The table lists the work function and density of states near the Fermi level of 9 films with (111) faces, all calculated with WC in Quantum ESPRESSO. The geometries were taken from an earlier relaxation with PBEsol, a method different from the one used here.

```
crystal,crystal structure,film,work function (eV),DOS within 0.2 eV of the Fermi level (states/eV per atom)
Ag(111),–,"9 Å, Ag at the surface",4.6,0.31
Cd3Pd(111),–,"7 Å, Cd at the surface",4.4,0.45
FeAg(111),–,"9 Å, Fe at the surface",4.4,1.31
AgPd(111),–,"9 Å, Pd at the surface",5.3,0.54
W(111),bcc,3.6 Å,4.3,1.76
Fe3Ni(111),Cu3Au type,8.0 Å,5.0,1.15
CuAg(111),–,"9 Å, Cu at the surface",4.6,0.30
Pd(111),fcc,8.9 Å,5.4,2.19
Ni2Ag3Pt3(111),–,"9 Å, Pt at the surface",5.6,1.19
```

At 5.6 eV, the work function of Ni2Ag3Pt3(111) is the largest in the table. At the other end stands W(111), whose work function of 4.3 eV is the smallest. The work function does not follow the density of states near the Fermi level in any clear way here.